### Table of density, volume per atom and band gap for crystals that contain nitrogen

The density, volume per atom and band gap shown here for 12 crystals that contain nitrogen are calculated values. VASP 6.6.1 was used, with r2SCAN+D3(BJ) as the method. The mean atomic mass column is obtained from the formula alone, not from the calculations.

```
crystal              mean atomic mass (u)  density (g/cm³)  volume per atom (Å³)  band gap (eV)
Ga3In2As3N2 (Imm2)                  69.16            5.959                19.273            0.0
AlB2N3 (P-4m2)                      15.10            3.480                 7.207            2.9
Ga2PN (P3m1)                        46.11            5.259                14.557            0.0
SiCN2 (Pmn2_1)                      17.03            3.190                 8.863            2.0
GaN (zinc blende)                   41.87            6.131                11.340            2.2
Al4GaAs3N2 (I-4m2)                  43.04            4.216                16.953            1.4
ZnGeN2 (P-6m2)                      41.51            5.429                12.696            0.0
ZrHf2TiBr4N4 (Fmm2)                 72.64            5.912                20.404            1.8
AlGa6As4N3 (R3m)                    56.22            5.365                17.399            0.0
ZnGeN2 (P3m1)                       41.51            5.979                11.527            0.0
InB2N3 (P-6m2)                      29.74            4.242                11.642            0.0
AlAuIN (R3m)                        91.21            7.385                20.510            0.0
```

The volume per atom of AlAuIN, 20.510 Å³, is the largest value in the table. At the other end, 7.207 Å³ is obtained for AlB2N3. When the crystals are compared by volume per atom, those with the larger values are mostly found to have a higher mean atomic mass too. This does not hold for every pair. InB2N3 has a larger volume per atom than GaN (11.642 Å³ against 11.340 Å³), but a lower mean atomic mass (29.74 u against 41.87 u). The mean volume per atom is 17.875 Å³ for the 3 crystals that contain arsenic and 13.194 Å³ for all others.